Calculated electron affinity, ionisation energy and band gap of films with (11-20) faces

This table reports calculated electron affinity, ionisation energy and band gap for 8 films with (11-20) faces. The calculations were made with PBEsol in CP2K. The structures used here had previously been relaxed with r2SCAN.

| crystal | crystal structure | film | electron affinity (eV) | ionisation energy (eV) | band gap (eV) |
|---|---|---|---|---|---|
| Zn3SeS2(11-20) | P3m1 | 5.8 Å | 3.7 | 5.900 | 2.23 |
| LiSbO3(11-20) | R-3 | 10.4 Å | 5.3 | 7.450 | 2.15 |
| Al5As3P2(11-20) | R3m | 4.0 Å | 3.9 | 6.015 | 2.09 |
| Si3Sn(11-20) | P3m1 | 8.0 Å, H-capped | 3.2 | 4.752 | 1.54 |
| Ga2SbAs(11-20) | P3m1 | 4.2 Å | 3.8 | 5.297 | 1.47 |
| CaZn2P2(11-20) | P-3m1 | 8.0 Å | 3.0 | 4.258 | 1.28 |
| Ga3In2As4P(11-20) | R3m | 6.1 Å | 4.7 | 5.042 | 0.36 |
| LiBC(11-20) | P6_3/mmc | 4.1 Å | 3.8 | 4.051 | 0.28 |

- The band gap ranges from 0.28 eV for LiBC(11-20) to 2.23 eV for Zn3SeS2(11-20).
- Crystals with a higher ionisation energy mostly have a larger band gap as well.
- LiSbO3(11-20) does not fit this tendency: its ionisation energy is higher than that of Zn3SeS2(11-20) (7.450 eV against 5.900 eV), yet its band gap is smaller (2.15 eV against 2.23 eV).